### Computed density of states near the Fermi level and maximum atomic spin moment of films with (100) faces

The table lists the density of states near the Fermi level and maximum atomic spin moment of 8 films with (100) faces, calculated with r2SCAN in VASP 6.6.1. Geometries come from a prior relaxation with PBEsol.

| crystal | crystal structure | film | DOS within 0.2 eV of the Fermi level (states/eV per atom) | max. spin moment of an atom (μB) |
|---|---|---|---|---|
| CoCu(100) | C2/m | 12.1 Å | 0.6 | 1.89 |
| FeNi3Pt(100) | – | 7 Å, Pt at the surface | 1.0 | 3.06 |
| Hf3TiTa2Si4(100) | – | 14 Å, Ti at the surface | 0.5 | 0.49 |
| FeCoNi(100) | I4mm | 4.9 Å | 0.9 | 3.06 |
| VRh2Sn(100) | I4/mmm | 8.0 Å | 0.7 | 2.03 |
| CoPdGe(100) | P4/nmm | 5.4 Å | 0.6 | 1.74 |
| Co2C(100) | Pnnm | 6.5 Å | 0.7 | 1.31 |
| FeNi4Pd2(100) | C2/m | 4.2 Å | 0.9 | 3.23 |

There is a positive tendency: where the maximum atomic spin moment is larger, the density of states near the Fermi level is usually higher. Compare CoCu(100) and Co2C(100): the maximum atomic spin moment is 1.89 μB for CoCu(100) and 1.31 μB for Co2C(100), so CoCu(100) has the larger maximum atomic spin moment. Its density of states near the Fermi level is nevertheless lower, at 0.6 states/eV per atom against 0.7 states/eV per atom. Of the crystals listed, 3 contain iron. Their mean maximum atomic spin moment is 3.12 μB, while the others average 1.49 μB.